# Volume per atom and density across crystals of space group P6/mmm

The table below lists volume per atom and density for 15 crystals of space group P6/mmm. All values were calculated with PBE in VASP.

| crystal | volume per atom (Å³) | density (g/cm³) |
|---|---|---|
| In5Mo2Te | 47.87 | 3.9 |
| Ge2As3 | 28.70 | 4.3 |
| Sr2W | 27.85 | 7.1 |
| TiIn4 | 26.24 | 6.4 |
| In3H | 26.10 | 5.5 |
| CaTa2 | 21.50 | 10.3 |
| Ca2B5 | 19.77 | 1.6 |
| Na2Os | 19.11 | 6.8 |
| Ta3Si3N | 17.70 | 8.6 |
| Ru2SiGe3 | 17.12 | 7.2 |
| Ru2Se | 15.72 | 9.9 |
| NaB4 | 15.20 | 1.4 |
| BaH4 | 14.92 | 3.1 |
| TiB5 | 7.22 | 3.9 |
| HgH5 | 6.82 | 8.3 |

For volume per atom, In5Mo2Te is at the top with 47.87 Å³. HgH5 is at the bottom with 6.82 Å³. Sorting by volume per atom doesn't bring the density into any clear order. Density is the mean atomic mass divided by the volume per atom. With the mass in u and the volume in Å³, multiplying by 1.6605 gives g/cm³. 3 crystals in the table contain indium. Their mean volume per atom is 33.40 Å³, against 17.64 Å³ for the others.